This table holds calculated values for 8 crystals of space group F-43m that contain ruthenium. It gives their density and lattice parameter a. r2SCAN in VASP 6.6.1 was used. Note on the mean atomic mass: it is taken from the formula. It was not calculated.

```
crystal   density (g/cm³)  mean atomic mass (u)  a (Å)
HfAlIrRu           13.622                124.69  6.242
TiTaCuRu           10.905                 98.36  6.211
AlAgRhRu            9.734                 84.71  6.138
FeCoRuGe            9.554                 72.12  5.853
HfAl2Ru             8.885                 83.38  6.294
AlCoAgRu            8.721                 73.71  6.078
ZrAl2Ru             6.441                 61.56  6.333
TiAl2Ru             5.887                 50.73  6.118
```

The lattice parameter a is largest for ZrAl2Ru (6.333 Å) and smallest for FeCoRuGe (5.853 Å). The mean atomic mass and the lattice parameter a show no clear relation in this table. Consider TiAl2Ru 6.118 Å, ZrAl2Ru 6.333 Å, HfAl2Ru 6.294 Å. One element goes down a group from each crystal to the next. The lattice parameter a does not change in one direction.